**A table of substitution energy and change in volume per atom for point defects in crystals that contain phosphorus**

For 13 point defects in crystals that contain phosphorus, substitution energy and change in volume per atom were computed with the unnamed plane-wave code at the r2SCAN+D3(BJ)-ATM level and are collected below.

```
crystal,crystal structure,defect,substitution energy (eV),change in volume (%)
In3P2N,P3m1,"Si-doped, cell of 24 atoms",0.4,4.213
Cu3PS4,Pmn2_1,"Te-doped, cell of 32 atoms",1.4,2.759
Sc5PN4,R-3m,"S-doped, cell of 40 atoms",1.0,2.462
MoP2,Cmc2_1,"Zr-doped, cell of 36 atoms",-0.4,1.920
RuP3,P-1,"Te-doped, cell of 48 atoms",3.1,1.895
Zn2PN3,Cmc2_1,"As-doped, cell of 36 atoms",2.8,1.619
Ta4As3P,C2,"Sb-doped, cell of 32 atoms",1.8,1.364
Al2GaInAsP3,Cm,"Cd-doped, cell of 48 atoms",2.1,0.779
Na3InP2O8,C2/m,"N-doped, cell of 42 atoms",5.0,0.740
Cu3PSe4,I-42m,"Si-doped, cell of 32 atoms",-1.3,0.070
In4CdP4S,R3m,"Ge-doped, cell of 40 atoms",1.5,-0.537
MgGeP2,I-42d,"Cu-doped, cell of 40 atoms",1.8,-1.647
MgSiP2,I-42d,"Be-doped, cell of 40 atoms",1.0,-1.936
```

Across these crystals, change in volume per atom does not follow substitution energy in any evident way. We find the smallest change in volume per atom for Be-doped MgSiP2, -1.936 %, and the largest for Si-doped In3P2N, 4.213 %.

Defect energies are for neutral defects, with atoms exchanged with the pure elements.